### Crystals that contain nitrogen: calculated maximum zone-centre phonon frequency without LO shift and volume per atom

Gathered in the table are 14 crystals that contain nitrogen, together with their maximum zone-centre phonon frequency without LO shift and volume per atom as calculated with SevenNet 0.13.0 using SevenNet-l3i5+D3(BJ). Mean atomic masses are included for reference and follow from the formulas rather than from any calculation.

| crystal | structure | max. phonon at Γ, no LO shift (cm⁻¹) | volume per atom (Å³) | mean atomic mass (u) |
|---|---|---|---|---|
| Si11GeN16 | P1 | 1028.5 | 10.624 | 21.6 |
| RbN3 | P4/mmm | 2198.3 | 19.558 | 31.9 |
| Sc4InN5 | C2/m | 622.9 | 11.519 | 36.5 |
| TaNbN2 | Imm2 | 508.6 | 10.721 | 75.5 |
| AlB2N3 | P6_3/mmc | 1373.1 | 11.350 | 15.1 |
| In2PN | Pmc2_1 | 470.1 | 19.922 | 68.7 |
| Sr2NF | R-3m | 395.5 | 18.718 | 52.1 |
| SiH22C16Br6N2F2 | P-1 | 3188.0 | 11.524 | 16.1 |
| RbN3 | R-3m | 2186.6 | 23.006 | 31.9 |
| La2Lu2N3F3 | Pm | 619.4 | 15.525 | 72.7 |
| AlN | zinc blende | 643.6 | 10.448 | 20.5 |
| CuH12C4Br2N20 | P4nc | 3442.6 | 10.706 | 14.5 |
| La2Sc2N3F3 | Pm | 663.0 | 14.918 | 46.7 |
| InN | zinc blende | 440.7 | 15.856 | 64.4 |

On the whole, the maximum zone-centre phonon frequency without LO shift and the mean atomic mass move in opposite directions: where the maximum zone-centre phonon frequency without LO shift is higher, the mean atomic mass is usually lower. A counterexample is provided by TaNbN2, whose maximum zone-centre phonon frequency without LO shift is higher than that of Sr2NF (508.6 cm⁻¹ against 395.5 cm⁻¹) while its mean atomic mass is higher (75.5 u against 52.1 u).

Some of the crystals considered here exist only on paper, and calculations of this kind do not reveal whether all of them can be made.